Listed here are 11 crystals with the rock-salt structure with their formation energy, lattice parameter a and elastic constant C12, calculated at the PET-MAD-S 1.6 level using UPET 0.3.1.

```
crystal  formation energy (eV/atom)  a (Å)  C12 (GPa)
InN                           0.035   4.65        138
GaAs                         −0.027   5.32         40
InSb                         −0.047   6.08         17
InP                          −0.100   5.49         38
InAs                         −0.141   5.69         25
LiH                          −0.447   4.00         17
InS                          −0.580   5.64         32
CdSe                         −0.660   5.68         40
TaN                          −0.980   4.39        128
HfC                          −1.123   4.64         83
NaBr                         −1.905   5.95         10
```

No clear trend links the elastic constants C12 in the table to the formation energies. InN has the highest formation energy in the table, at 0.035 eV/atom, while NaBr has the lowest, at −1.905 eV/atom. For InN 0.035 eV/atom, InP −0.100 eV/atom, InAs −0.141 eV/atom, InSb −0.047 eV/atom, which varies only one element down a group of the periodic table, the formation energy changes direction along the way.